Maximum shift of a host atom and outward shift of the neighbours of point defects in crystals that contain silicon, calculated values

I computed the maximum shift of a host atom and outward shift of the neighbours for 18 point defects in crystals that contain silicon with PBEsol, using GPAW, and collect the results in the following table.

```
crystal     crystal structure                                                                                         defect  max. shift of a host atom (Å)  mean outward shift of neighbours (Å)
Si5Ge7                   P3m1                                                     Si vacancy (site 4 of 5), cell of 47 atoms                           0.43                                 -0.31
Si3N4                   I-43d                                                                   Si vacancy, cell of 27 atoms                           0.16                                  0.12
SiGe2                    C2/m  Ge vacancy (next to 3 Ge and 1 Si), +0.5% biaxial strain in the (001) plane, cell of 35 atoms                           0.30                                 -0.25
Si5Sn3                   Amm2                                           Sn vacancy (next to 3 Si and 1 Sn), cell of 31 atoms                           2.04                                 -0.61
HfTi2TaSi8                 Pm                                              Hf-on-Ti antisite (site 2 of 2), cell of 24 atoms                           0.06                                  0.04
SiGe3Sn2                 P3m1                                             Sn-on-Si antisite (next to 4 Sn), cell of 36 atoms                           0.17                                  0.16
Si4SnC5                   R3m                                                      C vacancy (site 4 of 5), cell of 39 atoms                           0.12                                 -0.06
SiSn              zinc blende                                                                   Si vacancy, cell of 31 atoms                           0.28                                 -0.28
SiGe                     Imm2                          Ge vacancy, +1.2% biaxial strain in the (110) plane, cell of 31 atoms                           0.52                                 -0.36
Ti4Si3Ge                 Fmmm                                                                   Ge vacancy, cell of 31 atoms                           0.11                                 -0.05
Si2GeO6                    C2                                                            Si-on-Ge antisite, cell of 36 atoms                           0.15                                 -0.12
SiGe3                  P2_1/m       Si-on-Ge antisite (site 1 of 3), +2% biaxial strain in the (001) plane, cell of 32 atoms                           0.04                                 -0.04
SiGeSn2O8                  C2                                                            Ge-on-Sn antisite, cell of 24 atoms                           0.20                                 -0.18
Si3Ge5                   P3m1                                              Ge-on-Si antisite (site 2 of 3), cell of 32 atoms                           0.04                                  0.03
SiGe5N8                   I-4                                              Si-on-Ge antisite (site 2 of 2), cell of 28 atoms                           0.10                                 -0.09
SiO2                 P4_12_12                                                                   Si vacancy, cell of 23 atoms                           0.57                                 -0.24
Si3Sn                   P-3m1                                                            Si-on-Sn antisite, cell of 32 atoms                           0.19                                 -0.16
FeSiAs           half-Heusler                                                            As-on-Si antisite, cell of 24 atoms                           0.05                                  0.01
```

In most cases, the crystal with the larger outward shift of the neighbours has the smaller maximum shift of a host atom. Not every pair follows this. For the Sn-on-Si antisite in SiGe3Sn2 the outward shift of the neighbours is 0.16 Å and for the Si-on-Ge antisite in SiGe3 it is -0.04 Å, so the Sn-on-Si antisite in SiGe3Sn2 has the larger outward shift of the neighbours, yet the maximum shift of a host atom of the Sn-on-Si antisite in SiGe3Sn2, 0.17 Å, is larger than that of the Si-on-Ge antisite in SiGe3, 0.04 Å.

The same happens for the Si vacancy in Si3N4 and the Si-on-Ge antisite in SiGe5N8. Of the two, the Si vacancy in Si3N4 has the larger outward shift of the neighbours (0.12 Å, compared with -0.09 Å for the Si-on-Ge antisite in SiGe5N8), and still its maximum shift of a host atom, 0.16 Å, is larger than the 0.10 Å I get for the Si-on-Ge antisite in SiGe5N8. Among these crystals, the outward shift of the neighbours of the Sn-on-Si antisite in SiGe3Sn2 is largest, at 0.16 Å, while that of the Sn vacancy in Si5Sn3 is smallest, at -0.61 Å.